Listed below are 6 crystals of the CdI2 type with their minimum optical phonon frequency, lattice parameter a and Young's modulus. All values were computed with PET-OMat-S+D3(BJ) using UPET.

```
crystal  min. optical phonon at Γ (cm⁻¹)   a (Å)  Young's modulus (GPa)
SnSe2                              118.5  3.8457                   44.9
HfSe2                               88.3  3.7247                   69.5
SnS2                               199.6  3.6699                   57.2
MgCl2                              159.9  3.6198                   38.2
HfS2                               140.4  3.6059                   71.3
SiS2                               229.4  3.2711                   74.5
```

- Crystals with a larger lattice parameter a tend to have a lower minimum optical phonon frequency.
- An exception is SnS2: its lattice parameter a is larger than that of HfS2 (3.6699 Å against 3.6059 Å), yet its minimum optical phonon frequency is higher (199.6 cm⁻¹ against 140.4 cm⁻¹).
- No crystal in the table exceeds SiS2 in minimum optical phonon frequency (229.4 cm⁻¹), and none falls below HfSe2 (88.3 cm⁻¹).